# Crystals that contain chlorine: density and Young's modulus

The following table covers 8 crystals that contain chlorine and gives their density and Young's modulus as calculated with vdW-DF-cx in SIESTA 5.4.2.

| crystal | structure | density (g/cm³) | Young's modulus (GPa) |
|---|---|---|---|
| Cd2I3Cl | R-3m | 5.290 | 24 |
| Cs3RbCl4 | Im-3m | 4.085 | 34 |
| KHgCl3 | cubic perovskite | 4.080 | 36 |
| NiCl2 | CdI2 type | 3.763 | 47 |
| LaYCl6 | P-6 | 3.719 | 54 |
| CsSnCl3 | cubic perovskite | 3.417 | 30 |
| KPbCl3 | cubic perovskite | 3.380 | 25 |
| Mg2PCl | R3m | 1.851 | 27 |

The Young's modulus ranges from 24 GPa for Cd2I3Cl up to 54 GPa for LaYCl6. We see no clear trend linking the density to the Young's modulus in these data.